Crystals that contain germanium: volume per atom and formation energy

This table covers 10 crystals that contain germanium. Their volume per atom and formation energy were calculated in GPAW 26.7.0 at the rSCAN level.

```
crystal   structure  volume per atom (Å³)  formation energy (eV/atom)
Na2GeS3      Cmc2_1                 24.95                       -0.99
ScRuGe        P-62m                 16.08                       -0.87
ScZnGe        P-62m                 17.35                       -0.57
GeSnS2       P4/mmm                 22.11                       -0.24
AlCo2Ge2      P-3m1                 13.24                       -0.19
GeS       rock salt                 19.47                       -0.17
LiMg2Ge       F-43m                 18.71                       -0.11
Si4Ge3C       P-43m                 18.09                        0.22
Ge7C          P-43m                 19.78                        0.31
SiGe      NiAs type                 17.82                        0.47
```

Comparing formation energy with volume per atom across the table reveals no clear pattern. Of all entries, SiGe has the highest formation energy, at 0.47 eV/atom, and Na2GeS3 the lowest, at -0.99 eV/atom.